# Table of electron affinity, ionisation energy and minimum direct gap for films with (110) faces

The table below gives the electron affinity, ionisation energy and minimum direct gap of 10 films with (110) faces, calculated with HSEsol in VASP. The crystal structures were relaxed beforehand with a different method, PBE.

| crystal | crystal structure | film | electron affinity (eV) | ionisation energy (eV) | minimum direct gap (eV) |
|---|---|---|---|---|---|
| BaCl2(110) | fluorite | 12.9 Å | 1.196 | 7.10 | 5.9 |
| GaCuS2(110) | I-42d | 7.6 Å | 3.725 | 6.22 | 2.5 |
| GaCuSe2(110) | I-42d | 6.0 Å | 4.541 | 6.14 | 1.9 |
| MgO(110) | rock salt | 9.0 Å | 2.397 | 5.83 | 3.4 |
| SnS(110) | Pnma | 5.7 Å | 4.340 | 5.77 | 1.6 |
| InP(110) | zinc blende | 8.4 Å | 3.805 | 5.70 | 1.9 |
| InAs(110) | zinc blende | 10.9 Å | 4.190 | 5.31 | 1.1 |
| NaLaO2(110) | I4_1/amd | 8.5 Å | 1.459 | 4.32 | 2.9 |
| Li3Sb(110) | Fm-3m | 4.6 Å | 2.672 | 3.81 | 1.1 |
| CsH(110) | CsCl type | 10.9 Å | 0.761 | 3.47 | 3.5 |

In most cases, going to a crystal with a larger electron affinity brings a smaller minimum direct gap. A counterexample is GaCuSe2(110), which has a larger electron affinity than Li3Sb(110) (4.541 eV against 2.672 eV) and still a minimum direct gap that is larger (1.9 eV against 1.1 eV).